Using PBEsol in VASP, we calculated the effective electron mass, mean nearest-neighbour distance and formation energy of 7 crystals that contain sodium, which the table below summarizes.

\begin{tabular}{lrrrr}
\hline
crystal & structure & electron mass (mₑ) & mean nearest-neighbour distance (Å) & formation energy (eV/atom) \\
\hline
NaLiMg2F6 & Amm2 & 0.567 & 2.010 & -3.24 \\
Na2LiSb & P6\_3mc & 0.094 & 2.916 & -0.44 \\
Na2Cd3Se2S2 & Cmm2 & 0.135 & 2.620 & -0.69 \\
Na4GeO3 & Cc & 1.650 & 2.073 & -1.48 \\
Na2MnF4 & I4/mmm & 0.559 & 2.083 & -2.46 \\
KBaNaSnO4 & P-1 & 0.337 & 2.256 & -1.85 \\
NaLiO2 & P3m1 & 0.745 & 1.893 & -1.22 \\
\hline
\end{tabular}

Crystals with a larger mean nearest-neighbour distance tend to have a smaller effective electron mass. Na4GeO3 departs from this trend. Its mean nearest-neighbour distance is larger than that of NaLiMg2F6 (2.073 Å against 2.010 Å), yet its effective electron mass is larger (1.650 mₑ against 0.567 mₑ). The effective electron mass spans from 0.094 mₑ for Na2LiSb to 1.650 mₑ for Na4GeO3.